Calculated surface energy, band gap and mean nearest-neighbour distance of films that contain tellurium

The values in this table are calculated surface energy, band gap and mean nearest-neighbour distance for 10 films that contain tellurium, obtained with PBEsol as implemented in VASP 6.6.1.

```
crystal,crystal structure,film,surface energy (J/m²),band gap (eV),mean nearest-neighbour distance (Å)
Cd2HgTeS2(11-20),P3m1,8.6 Å,0.225,1.14,2.530
Zn5Te4Se(11-20),R3m,8.5 Å,0.314,1.75,2.532
ZnTe(10-10),wurtzite,14.8 Å,0.296,1.56,2.593
ZnCdTe2(110),I-42d,4.5 Å,0.256,2.15,2.612
Mg6Te5Se(10-10),P-3m1,7.1 Å,0.670,0.93,2.660
CdPbTeS(11-20),R3m,6.3 Å,0.267,1.76,2.661
GeSnTeSe(11-20),R3m,8.4 Å,0.324,0.57,2.681
Sb2Te3(100),Immm,4.3 Å,0.290,0.00,2.789
TeSe(110),P4/mmm,11.6 Å,0.197,0.00,2.865
NaSbTe2(11-20),R-3m,10.9 Å,0.419,0.53,2.996
```

Here the mean nearest-neighbour distance shows no consistent relation to the surface energy. Of all entries, Mg6Te5Se(10-10) has the highest surface energy (0.670 J/m²) and TeSe(110) the lowest (0.197 J/m²).